Table of effective electron masses, calculated with PBEsol in SIESTA, covering 9 crystals of three elements. These calculations use geometries relaxed earlier with PBE. Unlike the other columns, the mean atomic mass follows from the formula alone.

```
crystal,structure,electron mass (mₑ),mean atomic mass (u)
TiSiO4,R-3m,3.07,23.3
YAl4N5,R-3m,0.46,26.7
ZrSi2O6,C222,0.69,27.0
Sc2ZnO4,spinel,0.42,31.3
Zr3Si3N8,R3,0.93,33.6
Sc7InN8,C2/m,0.26,33.8
SnSiO4,Cc,0.72,35.1
Zr2GeO6,P-3m1,1.04,39.0
Cs4Sb3As3,Cm,0.53,112.2
```

TiSiO4 has the largest effective electron mass, at 3.07 mₑ. Sc7InN8 has the smallest, at 0.26 mₑ. Between the mean atomic mass and the effective electron mass there is no clear connection in this set. For the 4 entries that contain silicon, the mean effective electron mass comes to 1.35 mₑ, against 0.54 mₑ for the others.